The values of Poisson's ratio, mean nearest-neighbour distance and elastic constant C13 in this table are calculated, not measured. They come from MACE-MPA-0 runs in MACE 0.3.16 for 12 crystals that contain aluminium. The mean atomic mass needs no calculation. The formula fixes it.

\begin{tabular}{lrrrrr}
\hline
crystal & structure & Poisson's ratio & mean atomic mass (u) & mean nearest-neighbour distance (Å) & C13 (GPa) \\
\hline
TaAlW4Mo2 & P4/mmm & 0.3530 & 142 & 2.75 & 222.7 \\
AlRu & NiAs type & 0.3211 & 64 & 2.56 & 152.2 \\
TiAlCoRh & P4mm & 0.3218 & 59 & 2.56 & 143.2 \\
TiAl2Ru3 & P-3m1 & 0.2612 & 68 & 2.60 & 139.6 \\
Al2GaCo3 & P4/mmm & 0.2661 & 50 & 2.48 & 136.6 \\
La2YAl3O9 & P4/mmm & 0.2398 & 39 & 2.04 & 126.0 \\
Ti3V3Al2C4 & P3m1 & 0.2361 & 33 & 2.18 & 115.9 \\
Hf3Ta3Al2C4 & P3m1 & 0.2408 & 98 & 2.34 & 110.5 \\
Al3CuP2S2 & P-4m2 & 0.3219 & 34 & 2.34 & 68.5 \\
Al2AsP & R3m & 0.3123 & 40 & 2.40 & 55.8 \\
ZnAlSbSe & R3m & 0.3024 & 73 & 2.53 & 28.6 \\
Al4As3PO16 & I-4 & 0.1697 & 26 & 1.68 & 16.4 \\
\hline
\end{tabular}

Sorting by mean nearest-neighbour distance roughly sorts by elastic constant C13 in the same direction. The match is not exact. Compare ZnAlSbSe with La2YAl3O9. The mean nearest-neighbour distance of ZnAlSbSe is larger, at 2.53 Å versus 2.04 Å. Its elastic constant C13, at 28.6 GPa versus 126.0 GPa, is lower all the same. TaAlW4Mo2 has the highest elastic constant C13 in the table, at 222.7 GPa. Al4As3PO16 has the lowest, at 16.4 GPa. The 3 crystals that contain phosphorus have a mean elastic constant C13 of 46.9 GPa. The others have a mean of 130.6 GPa. AlRu and ZnAlSbSe match closely in mean nearest-neighbour distance (2.56 Å, 2.53 Å). Their elastic constant C13 values of 152.2 GPa and 28.6 GPa do not. The calculations say nothing about whether these crystals can be made. Some have only been computed.